Table of density, maximum zone-centre phonon frequency without LO shift and volume per atom for crystals that contain aluminium

Listed below are 12 crystals that contain aluminium with their density, maximum zone-centre phonon frequency without LO shift and volume per atom, as obtained from PBEsol calculations in VASP.

```
crystal,density (g/cm³),"max. phonon at Γ, no LO shift (cm⁻¹)",volume per atom (Å³)
Al4BiAs3 (P3m1),4.507,353,24.945
AlCd (Fd-3m),5.855,164,19.767
Al2In (I4/mmm),4.818,266,19.391
Al3CuP2S2 (P-4m2),2.917,476,19.251
AlGa (Cmcm),4.462,274,17.994
Al7Ni (I4/mmm),3.430,365,14.980
LaAlO3 (P6_3/mmc),5.316,890,13.363
AlCu2Pt (Heusler),11.173,260,12.973
Mg2TaAlO6 (Fm-3m),5.390,964,10.861
Mg2Al3InO8 (R-3m),4.272,690,10.338
VAlO4 (P-42_1m),4.100,851,9.580
YAlB2N4 (R3m),4.234,1104,9.487
```

AlCd has the lowest maximum zone-centre phonon frequency without LO shift in the table, at 164 cm⁻¹. The highest maximum zone-centre phonon frequency without LO shift, 1104 cm⁻¹, is found for YAlB2N4. A larger volume per atom mostly goes with a lower maximum zone-centre phonon frequency without LO shift in this set.

An exception is Al3CuP2S2: its volume per atom is larger than that of AlCu2Pt (19.251 Å³ against 12.973 Å³), but its maximum zone-centre phonon frequency without LO shift is higher (476 cm⁻¹ against 260 cm⁻¹). Splitting the table into the 4 crystals that contain oxygen and the rest gives a mean maximum zone-centre phonon frequency without LO shift of 849 cm⁻¹ for the first group and 408 cm⁻¹ for the second.